Here 12 sheets that contain selenium appear with their effective hole mass and effective electron mass, each computed with GLLB-SC using GPAW. The structures come from a prior relaxation with r2SCAN+D3(BJ).

| crystal | form | hole mass (mₑ) | electron mass (mₑ) |
|---|---|---|---|
| SnSeS | 5 layers | 0.439 | 0.369 |
| AlSe | single layer | 0.806 | 0.366 |
| HfSeS | 3 layers | 0.226 | 0.396 |
| Ga2SeS | 3 layers | 4.835 | 0.464 |
| WMoSe2S2 | single layer | 0.489 | 0.410 |
| WMoSe3S | 2 layers | 1.370 | 0.501 |
| GaSe | 4 layers | 3.163 | 0.150 |
| WTeSe | 2 layers | 0.518 | 0.355 |
| InSe | 2 layers | 3.072 | 0.178 |
| MoSe2 | single layer | 0.597 | 0.500 |
| WMoSeS3 | 2 layers | 1.177 | 0.398 |
| Hf2Se3S | single layer | 0.230 | 0.391 |

The effective electron mass peaks at 0.501 mₑ for WMoSe3S and bottoms out at 0.150 mₑ for GaSe. The effective electron mass and the effective hole mass show no clear relation in this table. We split the table: the 4 crystals that contain molybdenum average 0.452 mₑ in effective electron mass, the others 0.334 mₑ.